The minimum direct gap, density and mean nearest-neighbour distance shown here for 7 crystals of three elements were obtained by calculation, with rev-vdW-DF2 as the method and VASP 6.6.1 as the program. The mean atomic mass is not a calculated result. It follows directly from the formula.

| crystal | structure | minimum direct gap (eV) | mean atomic mass (u) | density (g/cm³) | mean nearest-neighbour distance (Å) |
|---|---|---|---|---|---|
| Ag2IBr | P6_3mc | 0.98 | 106 | 5.93 | 2.79 |
| W3MoS8 | P-6m2 | 1.46 | 75 | 6.99 | 2.41 |
| ZrGeO3 | I4/m | 1.96 | 42 | 4.41 | 1.93 |
| SnPbCl4 | P2/m | 2.47 | 78 | 4.28 | 2.89 |
| TiGeO3 | P4mm | 2.67 | 34 | 4.43 | 1.92 |
| ScAlCl6 | R3 | 3.74 | 36 | 2.49 | 2.36 |
| MgGeO3 | R-3 | 3.95 | 29 | 4.87 | 1.91 |

As a rule, though not a strict one, the crystals with a higher mean atomic mass are also those with a larger mean nearest-neighbour distance. One exception is Ag2IBr compared with SnPbCl4. Although the mean atomic mass of Ag2IBr is higher, at 106 u against 78 u, its mean nearest-neighbour distance of 2.79 Å is smaller than the 2.89 Å of SnPbCl4. The mean nearest-neighbour distance spans from 1.91 Å for MgGeO3 up to 2.89 Å for SnPbCl4.